## Table of formation energy, lattice parameter a and density, crystals with the Heusler structure that contain silver

For 14 crystals with the Heusler structure that contain silver I calculated formation energy, lattice parameter a and density with PBE. The runs were done in GPAW 26.7.0, and the results are in the table.

| crystal | formation energy (eV/atom) | a (Å) | density (g/cm³) |
|---|---|---|---|
| AgAuPb2 | 0.0272 | 7.3120 | 12.2 |
| AgAuHg2 | 0.0578 | 6.8727 | 14.4 |
| MgCd2Ag | -0.0777 | 6.8432 | 7.4 |
| Ag2AuSn | 0.0041 | 6.8056 | 11.2 |
| CdAg2Ge | 0.1230 | 6.7540 | 8.6 |
| Ga2AgAu | -0.0472 | 6.6170 | 10.2 |
| MnAg2Si | 0.2935 | 6.3908 | 7.6 |
| TaAgIr2 | -0.1447 | 6.3454 | 17.5 |
| LiAgPd2 | -0.2038 | 6.2890 | 8.7 |
| CuAgPd2 | -0.0148 | 6.2503 | 10.5 |
| AlCoAg2 | 0.1737 | 6.2429 | 8.2 |
| Co2AgSn | 0.2347 | 6.1709 | 9.7 |
| Al2CoAg | -0.1693 | 6.0777 | 6.5 |
| TaCo2Ag | 0.1017 | 6.0393 | 12.3 |

In this set, lattice parameter a does not follow density in any clear way. 4 of the crystals contain gold. Their mean lattice parameter a is 6.9018 Å, compared with 6.3403 Å for the rest. Of all entries, AgAuPb2 has the largest lattice parameter a, at 7.3120 Å. TaCo2Ag has the smallest, at 6.0393 Å.